## Crystals of three elements: calculated volume per atom, elastic constant C33 and elastic constant C11

The table below lists the volume per atom, elastic constant C33 and elastic constant C11 of 20 crystals of three elements, calculated with PET-OMat-S+D3(BJ) in UPET.

\begin{tabular}{lrrrr}
\hline
crystal & structure & volume per atom (Å³) & C33 (GPa) & C11 (GPa) \\
\hline
Zn3CdCl8 & R-3m & 22.30 & 24.8 & 68.77 \\
Ga2TeS & P-6m2 & 25.66 & 40.2 & 82.46 \\
SiPbAs2 & R3m & 28.52 & 41.6 & 63.30 \\
MgSc2Se4 & R-3m & 26.64 & 41.8 & 53.86 \\
Cd2HgTe3 & I-4m2 & 34.89 & 44.5 & 56.06 \\
CsZnAs & P-6m2 & 30.46 & 46.7 & 80.24 \\
Mg5Te4Se & I-4 & 31.44 & 47.0 & 51.10 \\
In2Se2S & P-3m1 & 24.39 & 48.3 & 95.43 \\
Bi6TeSe5 & P3m1 & 29.96 & 50.0 & 63.82 \\
ZnHg2Te3 & I-4m2 & 32.71 & 53.1 & 66.47 \\
Hg5TeSe4 & I-4m2 & 30.63 & 54.6 & 69.54 \\
Mo4Te3Se5 & P3m1 & 21.28 & 55.3 & 157.64 \\
Ga3In2Sb5 & I-4m2 & 31.20 & 64.8 & 81.29 \\
Cd6Te5Se & P31m & 33.64 & 69.7 & 57.94 \\
Zn3HgTe4 & P3m1 & 29.86 & 88.9 & 68.17 \\
Zr3Ge3N8 & R3 & 12.67 & 219.7 & 118.47 \\
Sc3In2N5 & I4/mmm & 11.85 & 311.2 & 376.35 \\
ZrSiC2 & P6\_3mc & 13.24 & 339.9 & 255.11 \\
YScN2 & I4\_1/amd & 12.85 & 370.8 & 354.33 \\
SiSnC2 & P3m1 & 13.10 & 403.8 & 326.35 \\
\hline
\end{tabular}

For most of the crystals, a higher elastic constant C11 goes together with a smaller volume per atom. One departure from the trend involves Ga3In2Sb5 and MgSc2Se4: Ga3In2Sb5 has the higher elastic constant C11 of the two (81.29 GPa versus 53.86 GPa) but the larger volume per atom (31.20 Å³ versus 26.64 Å³). Among the crystals considered, Sc3In2N5 has the highest elastic constant C11 (376.35 GPa) and Mg5Te4Se the lowest (51.10 GPa).